Computed values of maximum atomic spin moment and formation energy for crystals of space group Pmmm that contain platinum

This table presents the maximum atomic spin moment and formation energy of 6 crystals of space group Pmmm that contain platinum. The values were computed with PBE using CP2K. The column for mean atomic mass follows from the formula of each crystal and does not depend on the calculations.

```
crystal,max. spin moment of an atom (μB),mean atomic mass (u),formation energy (eV/atom)
Mn6CuPt5,4.26,114.05,-0.39
Mn6CoPt5,4.26,113.66,-0.40
Fe2PdPt,3.12,103.30,-0.19
FeCoNiPt,3.02,92.14,-0.18
Fe2NiPt,2.95,91.37,-0.18
FeNiPtRe,2.36,123.96,0.06
```

Of all the entries, FeNiPtRe shows the highest formation energy (0.06 eV/atom) and Mn6CoPt5 the lowest (-0.40 eV/atom). A higher formation energy is usually accompanied by a smaller maximum atomic spin moment in this table.